# Effective hole mass, minimum direct gap and maximum zone-centre phonon frequency without LO shift across crystals of space group P2/m

The effective hole mass, minimum direct gap and maximum zone-centre phonon frequency without LO shift below were calculated for 9 crystals of space group P2/m with PBEsol, using VASP.

```
crystal	hole mass (mₑ)	minimum direct gap (eV)	max. phonon at Γ, no LO shift (cm⁻¹)
YSc2GaN4	0.32	0.4	657.2
GaInAg2O4	0.66	0.4	624.3
RbMg4ScAs4	0.20	0.5	316.5
YScAl2N4	0.46	0.6	676.1
PtSnO4	1.93	0.9	753.5
GeSn3O8	1.44	0.9	755.8
ZrHf2GeO8	1.88	2.6	789.5
Si3SnO8	1.32	3.0	917.2
LaScO3	1.57	3.1	596.4
```

In most cases, a crystal with a larger minimum direct gap also has a larger effective hole mass. Si3SnO8 goes against this: its minimum direct gap is larger than that of PtSnO4 (3.0 eV against 0.9 eV), yet its effective hole mass is smaller (1.32 mₑ against 1.93 mₑ).